The volume per atom, density and Poisson's ratio of 8 crystals of space group I-42m were calculated with LDA, using SIESTA, and are collected in the table.

```
crystal     volume per atom (Å³)  density (g/cm³)  Poisson's ratio
CdAg2GeTe4                 30.89            6.123           0.3856
AlCd2AgTe4                 31.30            5.771           0.3611
CaAg2GeO4                  14.62            5.573           0.4537
AlCd2AgSe4                 25.58            5.481           0.3858
AlCd2AgS4                  22.14            4.574           0.3818
Zn2AlAgS4                  19.67            4.157           0.3507
Si7Pb                      21.77            3.850           0.2410
MgCu2SiS4                  18.05            3.539           0.3507
```

The extremes of Poisson's ratio are CaAg2GeO4 with 0.4537 and Si7Pb with 0.2410. The density and the Poisson's ratio tend to rise together. The tendency does not hold for CdAg2GeTe4 and CaAg2GeO4. Although CdAg2GeTe4 has the higher density of the two (6.123 g/cm³, 5.573 g/cm³), its Poisson's ratio of 0.3856 is lower than the 0.4537 of CaAg2GeO4. The series AlCd2AgS4 0.3818, AlCd2AgSe4 0.3858, AlCd2AgTe4 0.3611 varies one element down a group, yet the Poisson's ratio shows no steady trend. With LDA, volumes generally come out a little too small, so the densities are slightly too high.